This table holds the work function and density of states near the Fermi level that I calculated for 12 films with (001) faces. The calculations were done with PBE+rVV10L in VASP 6.6.1. I took the crystal structures from a previous relaxation with PBE.

\begin{tabular}{lrrrr}
\hline
crystal & crystal structure & film & work function (eV) & DOS within 0.2 eV of the Fermi level (states/eV per atom) \\
\hline
AlCo(001) & P2\_13 & 9.2 Å & 4.6 & 1.2 \\
Nb3Mo4(001) & C2/m & 21.3 Å & 3.7 & 0.7 \\
LaB12(001) & Fm-3m & 11.4 Å & 4.9 & 0.2 \\
In(001) & I4/mmm & 13.9 Å & 4.0 & 0.5 \\
MgZnCuO3(001) & – & 9 Å, Cu at the surface & 5.7 & 0.8 \\
ScSb(001) & rock salt & 17.6 Å & 4.4 & 0.2 \\
TiN(001) & rock salt & 8.5 Å & 2.9 & 0.6 \\
TiSi2(001) & Fddd & 8.6 Å & 3.8 & 0.8 \\
Tc(001) & fcc & 3.9 Å & 4.3 & 1.3 \\
NbCrP(001) & Pnma & 3.7 Å & 4.2 & 1.0 \\
Fe(001) & bcc & 21.3 Å & 4.0 & 1.1 \\
PdSe2(001) & Pa-3 & 12.5 Å & 5.0 & 0.5 \\
\hline
\end{tabular}

The work function and the density of states near the Fermi level do not appear to be related in any clear way here. The largest value of work function in this set, 5.7 eV, is that of MgZnCuO3(001). The smallest, 2.9 eV, is that of TiN(001).